# Results for crystals of three elements: maximum atomic spin moments

The table gives maximum atomic spin moments of 14 crystals of three elements. These are calculated values, obtained with LAK in VASP. All geometries come from a prior relaxation with PBE. The calculations do not give the mean atomic mass. The formula fixes it.

| crystal | structure | max. spin moment of an atom (μB) | mean atomic mass (u) |
|---|---|---|---|
| MgMnF4 | Cmmm | 4.6 | 25.9 |
| FeCoF4 | Cmmm | 3.7 | 31.8 |
| CaMg4Mn | P-6m2 | 4.4 | 32.0 |
| Al2CoRh | P4/mmm | 0.8 | 54.0 |
| Mn3SnC | Pm-3m | 3.1 | 59.1 |
| Mn3SnN | P-4m2 | 3.4 | 59.5 |
| Mn3SnO | P-4m2 | 4.1 | 59.9 |
| BiFeO3 | R3c | 4.0 | 62.6 |
| ZrCo6Mo | Pmm2 | 1.6 | 67.6 |
| Mn2NiSn | Ama2 | 3.6 | 71.8 |
| FeNi9Pt2 | Cmmm | 3.3 | 81.2 |
| Hf3NbFe8 | P3m1 | 2.6 | 89.6 |
| HfMn6Sn6 | P6/mmm | 3.4 | 93.9 |
| Gd3AlC | Pm-3m | 6.8 | 102.1 |

The maximum atomic spin moment of Gd3AlC is the largest in the set (6.8 μB). The maximum atomic spin moment of Al2CoRh is the smallest (0.8 μB). There is no clear trend between the mean atomic mass and the maximum atomic spin moment here. The 3 crystals that contain cobalt have a mean maximum atomic spin moment of 2.0 μB. The others average 3.9 μB.